Calculated formation energy and density of states near the Fermi level for crystals that contain tantalum

For 11 crystals that contain tantalum we calculated the formation energy and density of states near the Fermi level with PBEsol in VASP 6.6.1, and the results are gathered in the table below.

| crystal | structure | formation energy (eV/atom) | DOS within 0.2 eV of the Fermi level (states/eV per atom) |
|---|---|---|---|
| BaSrTa2O6 | Fm-3m | -2.98 | 0.220 |
| BaTa3O6 | R3m | -2.30 | 0.310 |
| Hf2TaNb2C5 | C2/m | -0.83 | 0.310 |
| HfTa4C5 | C2/m | -0.77 | 0.269 |
| TiTaVC3 | I4mm | -0.70 | 0.432 |
| Ta3NbC4 | Cmmm | -0.67 | 0.326 |
| ZrTa2SiC2 | P-3m1 | -0.62 | 0.596 |
| TaWN2 | Pmn2_1 | -0.54 | 0.499 |
| TaNbV2Si4 | Pmm2 | -0.38 | 0.417 |
| TaVCo4 | F-43m | -0.17 | 1.722 |
| Ta4Co4NiRu | P4/mmm | -0.15 | 1.081 |

The highest formation energy in the table belongs to Ta4Co4NiRu (-0.15 eV/atom), and the lowest to BaSrTa2O6 (-2.98 eV/atom). On the whole, the density of states near the Fermi level follows the formation energy: where the formation energy is higher, the density of states near the Fermi level tends to be higher too. One exception to this is TaNbV2Si4, which has a higher formation energy than ZrTa2SiC2 (-0.38 eV/atom against -0.62 eV/atom), yet its density of states near the Fermi level of 0.417 states/eV per atom is lower than the 0.596 states/eV per atom of ZrTa2SiC2.